**Table of density of states near the Fermi level and maximum atomic spin moment for crystals that contain lead**

Using SIESTA with LDA, density of states near the Fermi level and maximum atomic spin moment were computed for 14 crystals that contain lead, and these values make up the table below. The crystal structures used here had previously been relaxed with PBEsol. Only the mean atomic mass was obtained without calculation, simply from the formula.

| crystal | structure | mean atomic mass (u) | DOS within 0.2 eV of the Fermi level (states/eV per atom) | max. spin moment of an atom (μB) |
|---|---|---|---|---|
| HgOs4Pb | P-6m2 | 195 | 1.6 | 0.0 |
| TaRuPb2O6 | P4/mmm | 79 | 0.4 | 0.6 |
| RuSnPb2O6 | P4/mmm | 73 | 0.4 | 0.6 |
| RuPbO3 | cubic perovskite | 71 | 0.8 | 0.6 |
| HgRu4Pb | P-6m2 | 135 | 1.4 | 0.7 |
| Li6CoPb2 | P-62m | 57 | 0.7 | 1.2 |
| HfRuPb2O6 | I4/m | 79 | 0.4 | 1.3 |
| VSnPbC | P3m1 | 97 | 0.8 | 1.5 |
| Mn6GePb | P-6m2 | 76 | 1.3 | 1.5 |
| Mn3Fe3Pb2 | P-6m2 | 93 | 0.8 | 2.0 |
| FePb | P6/mmm | 132 | 0.8 | 2.2 |
| Fe4HgPb | P-6m2 | 105 | 1.1 | 2.6 |
| FePb2N2 | I4/mmm | 100 | 0.7 | 2.7 |
| TaFePb2O6 | P4/mmm | 75 | 0.3 | 3.0 |

If the crystals are sorted by density of states near the Fermi level, the maximum atomic spin moment column does not follow in any clear way.